Each row is one of 6 crystals that contain carbon, and the columns give its shear modulus, elastic constant C13 and mean nearest-neighbour distance as calculated with r2SCAN+rVV10 using VASP.

| crystal | structure | shear modulus (GPa) | C13 (GPa) | mean nearest-neighbour distance (Å) |
|---|---|---|---|---|
| HC | P-3m1 | 72 | 4 | 1.1068 |
| TiSiC2 | P-4m2 | 70 | 138 | 1.9388 |
| GeSiC2 | P-6m2 | 54 | 3 | 1.8255 |
| HfSiC2 | P-4m2 | 47 | 132 | 1.9926 |
| SiSnC2 | P-6m2 | 39 | 7 | 1.9446 |
| SiPbC2 | P-6m2 | 26 | 7 | 1.9944 |

The highest shear modulus in the table belongs to HC (72 GPa), the lowest to SiPbC2 (26 GPa). In most cases a crystal with a larger mean nearest-neighbour distance than another has a lower shear modulus. One pair that goes against it is TiSiC2 (mean nearest-neighbour distance 1.9388 Å, shear modulus 70 GPa) and GeSiC2 (mean nearest-neighbour distance 1.8255 Å, shear modulus 54 GPa). TiSiC2 has the larger mean nearest-neighbour distance, yet its shear modulus is higher. TiSiC2 and SiSnC2 have nearly the same mean nearest-neighbour distance (1.9388 Å and 1.9446 Å), but their shear modulus differs clearly: 70 GPa against 39 GPa.